The table lists the minimum direct gaps of 14 crystals that contain calcium, calculated with PBE in FLEUR MaX-R8.1. Structural relaxation had been carried out beforehand with PBEsol. The mean atomic mass is not a calculated result. It follows from the formula.

```
crystal,structure,minimum direct gap (eV),mean atomic mass (u)
CaSnPbCl6,P312,2.931,64
Ca2NCl,P-3m1,2.269,32
CaMgO2,R-3m,4.467,24
CaBr2,Pnnm,4.595,67
Ca2ZrHfO6,Fm-3m,3.543,45
CaCl2,Pnnm,5.370,37
CaPbO2,P-6m2,1.857,70
CaI2,Pnnm,3.415,98
CaZr2SnO6,P4/mmm,2.725,44
Ca3In2As4,Pnnm,0.250,72
CaHf2PbO6,P4/mmm,3.502,70
CaZnO2,P3m1,1.723,34
Ca2TiPbO6,I4/m,1.681,43
Ca2ScNbO6,P4/mmm,1.465,31
```

Of all the entries, CaCl2 has the largest minimum direct gap, at 5.370 eV. The smallest is that of Ca3In2As4, at 0.250 eV. The minimum direct gap does not follow the mean atomic mass in any evident way in these data.